**Data on shear modulus and Debye temperature for crystals that contain lead**

The table lists shear modulus and Debye temperature for 8 crystals that contain lead, calculated with MACE-MPA-0 in MACE.

| crystal | structure | shear modulus (GPa) | elastic Debye temperature (K) |
|---|---|---|---|
| TaAlPb2O6 | Fm-3m | 80.39 | 415.72 |
| GePbO4 | Cmmm | 75.28 | 448.47 |
| BaSn2PbO6 | Pmm2 | 73.34 | 416.47 |
| Fe2Co4SiPb | R-3m | 64.36 | 372.27 |
| NbPbO3 | cubic perovskite | 46.56 | 330.86 |
| SrPb3 | Cu3Au type | 16.30 | 139.09 |
| Mg3PbTe2Se2 | Cm | 10.84 | 164.00 |
| ZnCu2PbTe4 | Aem2 | 8.31 | 125.00 |

The shear modulus is highest for TaAlPb2O6 (80.39 GPa) and lowest for ZnCu2PbTe4 (8.31 GPa). Where the shear modulus is higher, the Debye temperature is mostly higher as well. Against the trend, TaAlPb2O6, although its shear modulus (80.39 GPa) is higher than that of GePbO4 (75.28 GPa), has a Debye temperature of 415.72 K, which is lower than the 448.47 K of GePbO4. Among the 4 crystals that contain oxygen, the shear modulus averages 68.89 GPa. The other crystals average 24.95 GPa.